Overview of lattice parameter a and bulk modulus in crystals with the fcc structure

The table below lists the lattice parameter a and bulk modulus of 15 crystals with the fcc structure, all calculated with MACE-MPA-0 in MACE.

| crystal | a (Å) | bulk modulus (GPa) |
|---|---|---|
| Sr | 6.0294 | 14.15 |
| Pm | 5.1709 | 32.53 |
| Pb | 5.0007 | 40.88 |
| In | 4.7744 | 29.12 |
| Zr | 4.5350 | 82.98 |
| Mg | 4.5083 | 34.56 |
| Hf | 4.4638 | 110.14 |
| Ag | 4.1616 | 82.45 |
| Al | 4.0388 | 81.71 |
| Pt | 3.9766 | 250.16 |
| Ir | 3.8567 | 447.09 |
| Rh | 3.8394 | 297.62 |
| Cu | 3.6399 | 130.80 |
| Co | 3.5197 | 206.18 |
| Fe | 3.4533 | 63.39 |

The lattice parameter a and the bulk modulus run roughly against each other in this table, in that a larger lattice parameter a usually comes with a lower bulk modulus. Comparing Pt and Fe shows an exception. The lattice parameter a is larger for Pt (3.9766 Å) than for Fe (3.4533 Å). The bulk modulus, however, is higher for Pt (250.16 GPa) than for Fe (63.39 GPa). In this set, Sr has the lowest bulk modulus, at 14.15 GPa, and Ir the highest bulk modulus, at 447.09 GPa.